### Caesium-doped crystals: maximum gap near the Fermi level and substitution energy

This brief collects calculated values of maximum gap near the Fermi level and substitution energy for 7 caesium-doped crystals. All calculations were done with PBEsol in GPAW 26.7.0.

| crystal | crystal structure | defect | max. gap near the Fermi level (eV) | substitution energy (eV) |
|---|---|---|---|---|
| Ba3AlAs3 | Cmce | Cs-doped, cell of 28 atoms | 0.64 | 2.09 |
| K2NaCl3 | P-3m1 | Cs-doped, cell of 24 atoms | 4.92 | 0.23 |
| K2SnCl6 | P2_1/c | Cs-doped, cell of 36 atoms | 2.74 | -0.18 |
| Rb3CuO2 | P2_1/c | Cs-doped, cell of 24 atoms | 1.53 | -0.03 |
| Rb2SnBr6 | Fm-3m | Cs-doped, cell of 36 atoms | 2.02 | -0.23 |
| K3NaS2O8 | P-3m1 | Cs-doped, cell of 42 atoms | 5.42 | 0.40 |
| AgCl | rock salt | Cs-doped, cell of 32 atoms | 0.98 | -3.10 |

- The maximum gap near the Fermi level is largest for Cs-doped K3NaS2O8 and smallest for Cs-doped Ba3AlAs3, with values of 5.42 eV and 0.64 eV.
- There is no clear connection between the substitution energy and the maximum gap near the Fermi level of these crystals.
- Taking only the 3 crystals that contain potassium, the maximum gap near the Fermi level averages 4.36 eV. The remaining crystals average 1.29 eV.

The energies refer to neutral defects, formed by exchanging atoms with the pure elements.